Using the unnamed code with PBEsol, the maximum atomic spin moment and volume per atom were calculated for 11 crystals of two elements, and the table below gives the values.

| crystal | max. spin moment of an atom (μB) | volume per atom (Å³) |
|---|---|---|
| AlNi3 (P6_3/mmc) | 0.183 | 10.916 |
| AlNi7 (I4/mmm) | 0.476 | 10.619 |
| TiAu (CsCl type) | 0.512 | 16.744 |
| La2Co3 (Cmce) | 0.780 | 18.086 |
| CoRu (Pm) | 1.436 | 11.897 |
| FeSb2 (Pa-3) | 1.438 | 20.404 |
| Mn5Co9 (P3m1) | 1.494 | 10.113 |
| VAu2 (Immm) | 1.552 | 15.905 |
| VSe (NiAs type) | 1.704 | 16.633 |
| AlFe3 (Fm-3m) | 2.351 | 11.343 |
| Fe4Ni3 (C2/m) | 2.530 | 11.043 |

Comparing maximum atomic spin moment with volume per atom across the table reveals no clear pattern. Averaged over the 3 crystals that contain nickel, the volume per atom is 10.859 Å³. For the remaining crystals the mean is 15.141 Å³. FeSb2 has the largest volume per atom in the table, 20.404 Å³, and Mn5Co9 the smallest volume per atom, 10.113 Å³.